Calculated elastic constant C33, transverse speed of sound and elastic constant C44 of crystals that contain gallium

For 15 crystals that contain gallium, we calculated the elastic constant C33, transverse speed of sound and elastic constant C44 with PBEsol, using VASP, and collect the results in the following table.

| crystal | structure | C33 (GPa) | transverse speed of sound (km/s) | C44 (GPa) |
|---|---|---|---|---|
| GaCd2AgS4 | I-42m | 79.0 | 2.01 | 26.73 |
| Ga5Sb2As2P | R3m | 128.2 | 2.62 | 33.05 |
| TaGaO4 | I4_1/amd | 511.3 | 3.28 | 79.44 |
| Li3Ga2 | R-3m | 94.0 | 3.17 | 31.39 |
| GaInN2 | P-4m2 | 220.0 | 3.34 | 104.94 |
| Ga5InSb6 | P3m1 | 108.2 | 2.22 | 21.97 |
| AlGa2SbP2 | I-4m2 | 107.0 | 3.10 | 50.09 |
| YGaO3 | R32 | 215.6 | 3.34 | 59.51 |
| LuGa2BiO6 | P4/mmm | 336.7 | 3.28 | 95.42 |
| LuAlGa2O6 | R3 | 271.7 | 3.47 | 77.53 |
| Zn2GaIn3O8 | R-3m | 260.9 | 3.12 | 59.26 |
| ScAl2GaO6 | P-3m1 | 341.1 | 4.84 | 127.65 |
| GaIn2P3 | P3m1 | 141.1 | 2.82 | 32.33 |
| GaAlN2 | I-42d | 280.4 | 4.87 | 165.53 |
| GaAgHg2S4 | I-42m | 77.2 | 1.70 | 25.18 |

- Looking down the table, one sees that the transverse speed of sound mostly follows the elastic constant C44: crystals with a higher elastic constant C44 usually have a higher transverse speed of sound.
- A comparison of Ga5Sb2As2P with Li3Ga2 runs against this tendency: Ga5Sb2As2P has a higher elastic constant C44 (33.05 GPa against 31.39 GPa), and yet its transverse speed of sound, 2.62 km/s, is lower than the 3.17 km/s of Li3Ga2.
- The comparison of TaGaO4 with YGaO3 gives a further counterexample. The elastic constant C44 is higher for TaGaO4 (79.44 GPa) than for YGaO3 (59.51 GPa), while the transverse speed of sound is lower for TaGaO4 (3.28 km/s) than for YGaO3 (3.34 km/s).
- The 4 crystals that contain aluminium have a mean elastic constant C44 of 105.20 GPa, compared with 51.75 GPa for the remaining crystals.